We ran HSE06@PBE calculations in GPAW on 11 films with (100) faces that contain sulfur, and what you see in the table are the resulting minimum direct gap, ionisation energy and electron affinity. The structures weren't relaxed again. They had been relaxed with PBE before.

| crystal | crystal structure | film | minimum direct gap (eV) | ionisation energy (eV) | electron affinity (eV) |
|---|---|---|---|---|---|
| Ge4Se5S3(100) | C2 | 10.2 Å | 2.15 | 6.2 | 4.093 |
| NaBiS2(100) | Fdd2 | 10.2 Å | 1.65 | 5.4 | 3.846 |
| MgZn2SeS2(100) | I-4m2 | 4.0 Å | 3.69 | 6.7 | 3.007 |
| Pb3SeS2(100) | Imm2 | 8.6 Å | 1.83 | 5.2 | 3.433 |
| Pb4TeS3(100) | C2/m | 21.3 Å | 1.30 | 5.4 | 4.274 |
| Zr3S2O4(100) | – | 7 Å, S at the surface | 2.60 | 7.2 | 4.593 |
| Cd3Te2S(100) | I-4m2 | 4.5 Å | 2.32 | 5.8 | 3.489 |
| Li2SO4(100) | P2_1/c | 8.1 Å | 7.54 | 8.5 | 1.005 |
| Ga2SeS2(100) | Imm2 | 3.7 Å | 3.72 | 6.8 | 3.301 |
| Mg4ZnS5(100) | C2/m | 10.6 Å | 2.27 | 5.7 | 3.403 |
| Zn2CdS3(100) | I-4m2 | 3.9 Å | 3.39 | 6.7 | 3.326 |

Now compare minimum direct gap with electron affinity: crystals with a larger minimum direct gap mostly have a smaller electron affinity. Against the trend, Zr3S2O4(100) has a larger minimum direct gap than Pb3SeS2(100), 2.60 eV against 1.83 eV, and an electron affinity that is larger, 4.593 eV against 3.433 eV. For electron affinity, the two ends are Zr3S2O4(100) at 4.593 eV and Li2SO4(100) at 1.005 eV.